The table lists mean nearest-neighbour distance and formation energy for 16 crystals that contain selenium, calculated with r2SCAN+D3(BJ) in VASP.

| crystal | structure | mean nearest-neighbour distance (Å) | formation energy (eV/atom) |
|---|---|---|---|
| H3Se2C4NO | P-1 | 1.32 | −0.10 |
| NaSbP2Se6 | C2 | 2.33 | −0.40 |
| Nb2Mo2SeS7 | P3m1 | 2.45 | −1.10 |
| W3MoSe4S4 | Pm | 2.45 | −0.82 |
| VSe2 | R3m | 2.49 | −0.83 |
| GaAgSeS | R3m | 2.50 | −0.15 |
| Pt4Te3Se3S2 | P3m1 | 2.55 | −0.40 |
| TaMoSe4 | Cm | 2.55 | −0.83 |
| ZnHgSe2 | C2/m | 2.56 | −0.31 |
| HfSeS | P3m1 | 2.59 | −1.72 |
| Sn2Se3S | P-3m1 | 2.67 | −0.47 |
| Zr2Te3Se | Pm | 2.79 | −1.18 |
| SbAs3Te4Se2 | Pm | 2.81 | −0.08 |
| Sb2TeSe2 | C2/m | 2.84 | −0.24 |
| Sb2Te2Se | P-1 | 2.93 | −0.18 |
| Bi2Sb2Te5Se | Pm | 2.95 | −0.22 |

Across the table, formation energy and mean nearest-neighbour distance vary without a clear relation.

The calculations leave open whether every crystal here can be made. Some exist only on paper.